Mean nearest-neighbour distance and surface energy of films that contain carbon

The table below covers 8 films that contain carbon and gives the mean nearest-neighbour distance and surface energy of each. PBEsol calculations in the unnamed plane-wave code supply every value.

| crystal | crystal structure | film | mean nearest-neighbour distance (Å) | surface energy (J/m²) |
|---|---|---|---|---|
| HfTa4C5(100) | C2/m | 13.7 Å | 2.134 | 3.9 |
| WMoC(11-20) | P3m1 | 7.6 Å | 2.060 | 3.5 |
| HfTiCN(11-20) | R3m | 7.8 Å | 2.087 | 3.3 |
| ZnCN2(110) | I-42d | 9.3 Å | 1.396 | 0.4 |
| LiC6(10-10) | P6/mmm | 14.9 Å | 1.522 | 4.1 |
| HfTi2CN2(010) | Imm2 | 8.7 Å | 2.077 | 1.6 |
| Ta2Nb3CN4(110) | I4/mmm | 4.4 Å | 2.160 | 1.4 |
| Nb2WCN2(010) | Amm2 | 8.8 Å | 2.131 | 3.2 |

LiC6(10-10) has the highest surface energy in the table, at 4.1 J/m², and ZnCN2(110) has the lowest, at 0.4 J/m². The surface energy varies without any clear dependence on the mean nearest-neighbour distance. Nearly equal mean nearest-neighbour distances (2.060 Å for WMoC(11-20), 2.077 Å for HfTi2CN2(010)) go with clearly different surface energies (3.5 J/m² and 1.6 J/m²). The mean surface energy is 2.0 J/m² among the 5 crystals that contain nitrogen and 3.8 J/m² among the others.